The formation energy, density and volume per atom of 15 crystals that contain oxygen were calculated with MACE-MPA-0+D3(BJ) in MACE 0.3.16 and are tabulated below. Mean atomic masses derive from the formulas, not from the calculations.

```json
[
  {"crystal": "ZrSiO4", "structure": "P-6m2", "formation energy (eV/atom)": -3.0379, "density (g/cm³)": 2.1, "mean atomic mass (u)": 31, "volume per atom (Å³)": 23.84},
  {"crystal": "Cs2CdS2O6", "structure": "R-3m", "formation energy (eV/atom)": -1.7399, "density (g/cm³)": 4.5, "mean atomic mass (u)": 49, "volume per atom (Å³)": 18.26},
  {"crystal": "CsCdN3O6", "structure": "R3", "formation energy (eV/atom)": -0.8972, "density (g/cm³)": 3.8, "mean atomic mass (u)": 35, "volume per atom (Å³)": 15.17},
  {"crystal": "HfIn2GeO7", "structure": "Cm", "formation energy (eV/atom)": -2.2811, "density (g/cm³)": 6.2, "mean atomic mass (u)": 54, "volume per atom (Å³)": 14.33},
  {"crystal": "Ag2CO3", "structure": "P6_3/mmc", "formation energy (eV/atom)": -0.7935, "density (g/cm³)": 5.4, "mean atomic mass (u)": 46, "volume per atom (Å³)": 14.12},
  {"crystal": "Sr2TiPbO6", "structure": "Fm-3m", "formation energy (eV/atom)": -2.6137, "density (g/cm³)": 6.4, "mean atomic mass (u)": 53, "volume per atom (Å³)": 13.62},
  {"crystal": "ScInCu2O4", "structure": "P2/m", "formation energy (eV/atom)": -1.8652, "density (g/cm³)": 5.4, "mean atomic mass (u)": 44, "volume per atom (Å³)": 13.44},
  {"crystal": "SiGeO4", "structure": "P2", "formation energy (eV/atom)": -2.4054, "density (g/cm³)": 3.4, "mean atomic mass (u)": 27, "volume per atom (Å³)": 13.21},
  {"crystal": "Sr3HfTiSnO9", "structure": "Amm2", "formation energy (eV/atom)": -3.1547, "density (g/cm³)": 6.3, "mean atomic mass (u)": 50, "volume per atom (Å³)": 13.17},
  {"crystal": "LaYAl2O6", "structure": "P-3m1", "formation energy (eV/atom)": -3.3650, "density (g/cm³)": 5.0, "mean atomic mass (u)": 38, "volume per atom (Å³)": 12.61},
  {"crystal": "Ge2CO6", "structure": "C2", "formation energy (eV/atom)": -1.5522, "density (g/cm³)": 4.1, "mean atomic mass (u)": 28, "volume per atom (Å³)": 11.43},
  {"crystal": "CaLi4B2O6", "structure": "Pnnm", "formation energy (eV/atom)": -2.6578, "density (g/cm³)": 2.4, "mean atomic mass (u)": 14, "volume per atom (Å³)": 9.97},
  {"crystal": "HfTi2O6", "structure": "I4/mmm", "formation energy (eV/atom)": -3.2300, "density (g/cm³)": 7.0, "mean atomic mass (u)": 41, "volume per atom (Å³)": 9.72},
  {"crystal": "SrH4O3", "structure": "Pmc2_1", "formation energy (eV/atom)": -1.7736, "density (g/cm³)": 3.1, "mean atomic mass (u)": 17, "volume per atom (Å³)": 9.47},
  {"crystal": "SiC2O6", "structure": "C2", "formation energy (eV/atom)": -1.6620, "density (g/cm³)": 3.1, "mean atomic mass (u)": 16, "volume per atom (Å³)": 8.84}
]
```

The table shows no clear relation between formation energy and density. The mean formation energy is -1.3359 eV/atom for the 3 crystals that contain carbon and -2.4185 eV/atom for the remainder.